The table lists the distance to the site's neighbours and change in volume per atom of 6 point defects in crystals that contain germanium. All values were calculated with PET-OMat-S in UPET 0.3.1.

```
crystal      crystal structure                      defect  mean distance to neighbours (Å)  change in volume (%)
Si4GeSnN8                   Pm                     12.5% S                             2.43                 15.31
Ag2HgGeTe3S                 Cm  Cl-doped, cell of 32 atoms                             3.09                  3.12
Si7GeC8                   P3m1                    14.3% Ga                             2.01                  2.64
Ge2N2O                  Cmc2_1                     4.17% P                             2.26                  0.95
Ge                    P4_32_12  Ni-doped, cell of 48 atoms                             2.36                 −0.47
CoGe                     P2_13  Si-doped, cell of 32 atoms                             2.63                 −0.85
```

The data give no clear trend between the distance to the site's neighbours and the change in volume per atom.